### Table of band gap and electron affinity for sheets that contain sulfur

The table below lists the band gap and electron affinity of 11 sheets that contain sulfur, calculated with LDA in GPAW 26.7.0.

\begin{tabular}{lrrr}
\hline
crystal & form & band gap (eV) & electron affinity (eV) \\
\hline
HfS2 & 3 layers & 0.85 & 5.513 \\
Sb4Te3S3 & single layer & 0.59 & 4.626 \\
HfSeS & turned 180°, Se over Hf & 0.45 & 5.341 \\
Sn8Te3Se4S & single layer & 0.46 & 3.700 \\
GeSnSe2S2 & single layer & 0.31 & 5.707 \\
PtS2 & 2 layers & 0.65 & 4.947 \\
MoTeS & 2 layers & 0.92 & 5.186 \\
MoS2 & 4 layers & 0.85 & 4.608 \\
ZrS2 & parallel, S over Zr & 0.76 & 5.693 \\
SnS2 & turned 180°, S over Sn & 1.32 & 5.522 \\
GaSBr & single layer & 1.28 & 5.094 \\
\hline
\end{tabular}

Plotting the band gap against the electron affinity for these entries gives no recognizable trend.